Using the unnamed code with r2SCAN, the volume per atom, formation energy and density were calculated for 11 crystals of space group P2_1/m, and the results are gathered in the table. Unlike the other columns, the mean atomic mass comes from the formula alone rather than from the calculations.

```
crystal	mean atomic mass (u)	volume per atom (Å³)	formation energy (eV/atom)	density (g/cm³)
AgMo	102	16.5	0.4346	10.276
NiPd2IrGe2	102	14.6	-0.3717	11.570
NiPt3Si4	95	14.3	-0.6309	10.984
GeSn2As4	87	30.7	0.1693	4.711
Ni3Te2	86	17.3	-0.1485	8.266
Nb4CN	66	13.9	-0.7824	7.917
CoNiSiGe	55	12.5	-0.3064	7.272
La2Si2O7	41	14.8	-3.4690	4.545
CdSO3	38	12.5	-1.3111	5.096
Y2Si2O7	31	12.9	-3.5068	4.064
Sc2Si2O7	23	11.2	-3.3833	3.477
```

Broadly, crystals with a higher formation energy also tend to have a higher mean atomic mass. Not every crystal follows this pattern. Compare GeSn2As4 and NiPd2IrGe2, whose formation energy values are 0.1693 eV/atom and -0.3717 eV/atom, respectively. Although the formation energy of GeSn2As4 is higher, its mean atomic mass (87 u) is lower than that of NiPd2IrGe2 (102 u).